Listed here are 10 point defects in crystals that contain palladium together with their change in volume per atom and distance to the site's neighbours. The values come from PBEsol calculations run in VASP.

<table>
<tr><th>crystal</th><th>crystal structure</th><th>defect</th><th>change in volume (%)</th><th>mean distance to neighbours (Å)</th></tr>
<tr><td>Al3Pd4Ge</td><td>R3</td><td>Sn-doped, cell of 32 atoms</td><td>1.386</td><td>2.6874</td></tr>
<tr><td>HfAlPd</td><td>half-Heusler</td><td>25% Ag</td><td>1.012</td><td>2.6895</td></tr>
<tr><td>SrPd2As2</td><td>I4/mmm</td><td>Sn-doped, cell of 25 atoms</td><td>2.015</td><td>2.6905</td></tr>
<tr><td>PdTeSe</td><td>P3m1</td><td>16.7% I</td><td>1.175</td><td>2.7079</td></tr>
<tr><td>PdRuSi4</td><td>R-3m</td><td>3.57% As</td><td>0.600</td><td>2.7153</td></tr>
<tr><td>Pd3Sn</td><td>Cu3Au type</td><td>Sb-doped, cell of 32 atoms</td><td>-0.017</td><td>2.8097</td></tr>
<tr><td>NaPd3</td><td>I4/mmm</td><td>Au-doped, cell of 32 atoms</td><td>0.620</td><td>2.8120</td></tr>
<tr><td>Zr2TiPdSi4</td><td>Pm</td><td>6.25% Ge</td><td>0.547</td><td>2.8170</td></tr>
<tr><td>TlPd3</td><td>I4/mmm</td><td>25% Pb</td><td>0.435</td><td>2.8429</td></tr>
<tr><td>HfPdSi</td><td>Pnma</td><td>25% Sc</td><td>0.433</td><td>3.0252</td></tr>
</table>

The change in volume per atom is largest for Sn-doped SrPd2As2 and smallest for Sb-doped Pd3Sn, with values of 2.015 % and -0.017 %. As a rule, the distance to the site's neighbours is smaller where the change in volume per atom is larger, though the trend is not strict. Compare Zr2TiPdSi4 with 6.25% Ge with Sb-doped Pd3Sn: the change in volume per atom is 0.547 % for Zr2TiPdSi4 with 6.25% Ge and -0.017 % for Sb-doped Pd3Sn, so Zr2TiPdSi4 with 6.25% Ge has the larger change in volume per atom. Its distance to the site's neighbours, however, is larger, 2.8170 Å against 2.8097 Å.